# Crystals that contain iodine: net spin moment per atom and band gap

The table below lists net spin moment per atom and band gap for 7 crystals that contain iodine, calculated with PBE in SIESTA.

```
crystal      structure  net moment per atom (μB)  band gap (eV)
Cs2Ni2I3Cl3         Cm                     0.400          0.831
Ba2CuI2Cl4      I4/mmm                     0.000          0.000
MnTl2CoI6        P-3m1                     0.764          0.000
CsMnI3        P6_3/mmc                     0.000          1.920
K2MnPI            Ima2                     1.000          0.364
CoPtAsI           P3m1                     0.082          0.000
MgVPI           P4/mmm                     0.000          0.000
```

For the 3 entries that contain manganese, the average net spin moment per atom comes to 0.588 μB, and for the remainder to 0.121 μB. There is no discernible trend of net spin moment per atom with band gap among these entries.